Using CP2K 2026.2, the minimum direct gaps were calculated at the PBE level for 16 crystals that contain barium, and the values are summarised in the following table. Prior to these calculations, all structures were relaxed with r2SCAN. It should be borne in mind that the mean atomic mass is determined by the formula and not by the calculations.

| crystal | structure | minimum direct gap (eV) | mean atomic mass (u) |
|---|---|---|---|
| BaMgSe2O7 | Ama2 | 0.641 | 39 |
| BaTiAl2O6 | P4/mmm | 0.857 | 34 |
| BaCa3Nb2Al2O12 | I4mm | 1.023 | 34 |
| Ba3ZrTi2O9 | P4mm | 2.030 | 50 |
| BaMgTe2O7 | Ama2 | 2.116 | 48 |
| Ba2ZrTiO6 | Fm-3m | 2.288 | 51 |
| BaCaTi2O6 | Pmm2 | 2.309 | 37 |
| Ba2TiSnO6 | Amm2 | 2.499 | 54 |
| BaHfAl2O6 | P4/mmm | 2.545 | 47 |
| BaNa2S2 | P-3m1 | 2.909 | 49 |
| Ba3HfTi2O9 | Amm2 | 2.947 | 55 |
| BaGe6N8 | Imm2 | 3.291 | 46 |
| Ba2YTaO6 | Fm-3m | 3.408 | 64 |
| Ba2WTeO8 | I-4 | 3.426 | 60 |
| BaZr2PbO6 | I-42m | 3.486 | 62 |
| BaSrF4 | P4/nmm | 6.821 | 50 |

The largest minimum direct gap in the table is that of BaSrF4 (6.821 eV), and the smallest is that of BaMgSe2O7 (0.641 eV). In general, the minimum direct gap tends to be larger where the mean atomic mass is higher. This tendency is not without exceptions. Ba2ZrTiO6 has a higher mean atomic mass than BaGe6N8 (51 u against 46 u), yet its minimum direct gap is smaller (2.288 eV against 3.291 eV). The same holds for Ba3ZrTi2O9 relative to BaHfAl2O6. Although the mean atomic mass of Ba3ZrTi2O9 (50 u) is higher than that of BaHfAl2O6 (47 u), the minimum direct gap of Ba3ZrTi2O9 (2.030 eV) is smaller than that of BaHfAl2O6 (2.545 eV). Separating the table into the 13 crystals that contain oxygen and the others gives mean minimum direct gaps of 2.275 eV and 4.340 eV respectively.